## Table of density and mean nearest-neighbour distance for crystals of space group Pmm2

The workflow computed density and mean nearest-neighbour distance for 7 crystals of space group Pmm2. It used rigid-ion Morse as the method and LAMMPS as the program. The results are collected in the following table. Mean atomic masses are taken from the chemical formulas. They are not outputs of the calculations.

```
crystal,mean atomic mass (u),density (g/cm³),mean nearest-neighbour distance (Å)
Ca3ZnO4,31,3.36,2.18
SiGe2SnO8,35,5.94,1.87
MgZn3O4,36,5.02,1.97
SrCaZrTiO6,36,4.64,2.12
Ca2ZrSnO6,39,4.70,2.14
SiGe3O8,31,5.66,1.86
Si3SnO8,28,4.95,1.83
```

The mean nearest-neighbour distance is largest for Ca3ZnO4 (2.18 Å) and smallest for Si3SnO8 (1.83 Å). The data show an inverse tendency. A larger mean nearest-neighbour distance generally comes with a lower density. The tendency does not hold for every pair. For SiGe2SnO8, the mean nearest-neighbour distance is larger than for Si3SnO8 (1.87 Å and 1.83 Å), but the density is higher (5.94 g/cm³ and 4.95 g/cm³).